**Calculated maximum shift of a host atom, density of states near the Fermi level and defect formation energy of point defects in crystals that contain zirconium**

Listed: maximum shift of a host atom, density of states near the Fermi level and defect formation energy of 6 point defects in crystals that contain zirconium, computed with PBE in VASP 6.6.1.

| crystal | crystal structure | defect | max. shift of a host atom (Å) | DOS within 0.4 eV of the Fermi level (states/eV per atom) | defect formation energy (eV) |
|---|---|---|---|---|---|
| Zr3Ti2C5 | C2/m | C vacancy (site 1 of 3), cell of 29 atoms | 0.183 | 0.22 | 0.53 |
| ZrTaC2 | P4/mmm | C vacancy (next to 2 Ta and 4 Zr), cell of 31 atoms | 0.151 | 0.28 | 0.94 |
| ZrTiN2 | R-3m | H interstitial, cell of 33 atoms | 0.125 | 0.37 | 1.74 |
| ZrW2 | I4_1/amd | W vacancy, −2.4% biaxial strain in the (001) plane, cell of 23 atoms | 0.104 | 0.74 | 3.74 |
| ZrHfW4 | F-43m | Hf vacancy, cell of 23 atoms | 0.021 | 0.75 | 6.30 |
| Zr2Ni | I4/mcm | Zr-on-Ni antisite, cell of 24 atoms | 0.134 | 1.21 | 2.74 |

The C vacancy in Zr3Ti2C5 has the largest maximum shift of a host atom in the table, at 0.183 Å. The Hf vacancy in ZrHfW4 has the smallest, at 0.021 Å. A larger maximum shift of a host atom mostly goes with a lower defect formation energy here. Compare the Zr-on-Ni antisite in Zr2Ni (maximum shift of a host atom 0.134 Å, defect formation energy 2.74 eV) with the H interstitial in ZrTiN2 (maximum shift of a host atom 0.125 Å, defect formation energy 1.74 eV). The Zr-on-Ni antisite in Zr2Ni has the larger maximum shift of a host atom, yet the higher defect formation energy.